Each of the 8 single layers in this table has its maximum atomic spin moment, density of states near the Fermi level and work function from a PBE calculation run in VASP 6.6.1. The structures themselves come from an earlier relaxation with PBEsol.

```json
[
  {"crystal": "HfVSe4", "max. spin moment of an atom (μB)": 1.209, "DOS within 0.2 eV of the Fermi level (states/eV per atom)": 0.42, "work function (eV)": 5.3},
  {"crystal": "HfTiVS6", "max. spin moment of an atom (μB)": 0.869, "DOS within 0.2 eV of the Fermi level (states/eV per atom)": 0.44, "work function (eV)": 5.7},
  {"crystal": "HfVS4", "max. spin moment of an atom (μB)": 1.025, "DOS within 0.2 eV of the Fermi level (states/eV per atom)": 0.44, "work function (eV)": 5.8},
  {"crystal": "CoNiO4", "max. spin moment of an atom (μB)": 0.757, "DOS within 0.2 eV of the Fermi level (states/eV per atom)": 0.42, "work function (eV)": 7.7},
  {"crystal": "FeClO", "max. spin moment of an atom (μB)": 3.396, "DOS within 0.2 eV of the Fermi level (states/eV per atom)": 0.93, "work function (eV)": 6.3},
  {"crystal": "TiVTe4", "max. spin moment of an atom (μB)": 1.217, "DOS within 0.2 eV of the Fermi level (states/eV per atom)": 0.55, "work function (eV)": 4.7},
  {"crystal": "VBrO", "max. spin moment of an atom (μB)": 1.848, "DOS within 0.2 eV of the Fermi level (states/eV per atom)": 0.77, "work function (eV)": 5.0},
  {"crystal": "HfVTe4", "max. spin moment of an atom (μB)": 1.442, "DOS within 0.2 eV of the Fermi level (states/eV per atom)": 0.51, "work function (eV)": 4.8}
]
```

Sorting the table by density of states near the Fermi level reveals a broad trend: crystals with a higher density of states near the Fermi level mostly have a larger maximum atomic spin moment too. One pair that goes against it is HfTiVS6 and HfVSe4. Although HfTiVS6 has the higher density of states near the Fermi level, 0.44 states/eV per atom compared with 0.42 states/eV per atom, its maximum atomic spin moment of 0.869 μB is smaller than the 1.209 μB of HfVSe4. Across the table, maximum atomic spin moments run from 0.757 μB for CoNiO4 to 3.396 μB for FeClO. The 3 crystals that contain oxygen have a mean maximum atomic spin moment of 2.000 μB, against 1.152 μB for the rest.